## Crystals that contain hydrogen: mean nearest-neighbour distance and density

The table lists the mean nearest-neighbour distance and density of 18 crystals that contain hydrogen, calculated with SevenNet-0 in SevenNet 0.13.0. Only the mean atomic mass is not a calculated value. It is derived from the formula.

| crystal | structure | mean nearest-neighbour distance (Å) | density (g/cm³) | mean atomic mass (u) |
|---|---|---|---|---|
| AlH3 | Pnnm | 1.717 | 1.271 | 8 |
| Li2HN | R3m | 1.468 | 1.390 | 7 |
| Sc2P3H3O9 | P6_3/m | 1.550 | 2.220 | 19 |
| K4HBr3 | P4/mmm | 3.185 | 2.353 | 50 |
| Mg3CdH8 | Cmmm | 1.907 | 2.622 | 16 |
| Na2PdH4 | I4/mmm | 1.902 | 2.758 | 22 |
| RbNaHI | P4mm | 2.716 | 2.775 | 59 |
| KCaLuH6 | P-6m2 | 2.268 | 3.997 | 29 |
| NaZnHBr2 | Pmmm | 2.442 | 4.062 | 50 |
| MnHO2 | Pmn2_1 | 1.388 | 4.107 | 22 |
| SrGa2H2 | P-3m1 | 1.876 | 4.694 | 46 |
| LiAgH2 | Pmn2_1 | 1.825 | 4.761 | 29 |
| CsCdH3 | cubic perovskite | 2.348 | 5.059 | 50 |
| CrH2 | fluorite | 1.777 | 5.194 | 18 |
| BaCdFeH6 | F-43m | 1.821 | 5.211 | 35 |
| VH | rock salt | 1.972 | 5.622 | 26 |
| MgFePbH6 | F-43m | 1.768 | 6.071 | 33 |
| BaPb3HF7 | Amm2 | 2.512 | 6.718 | 74 |

Crystals with a higher mean atomic mass mostly have a larger mean nearest-neighbour distance as well. Compare MgFePbH6 and Mg3CdH8: the mean atomic mass of MgFePbH6 is higher (33 u against 16 u), while its mean nearest-neighbour distance of 1.768 Å is smaller than the 1.907 Å of Mg3CdH8. Of all entries, K4HBr3 reaches the largest mean nearest-neighbour distance with 3.185 Å, while MnHO2 stays at 1.388 Å, the smallest value listed. Some of these crystals exist only on paper, and calculations of this kind cannot tell whether they can be made.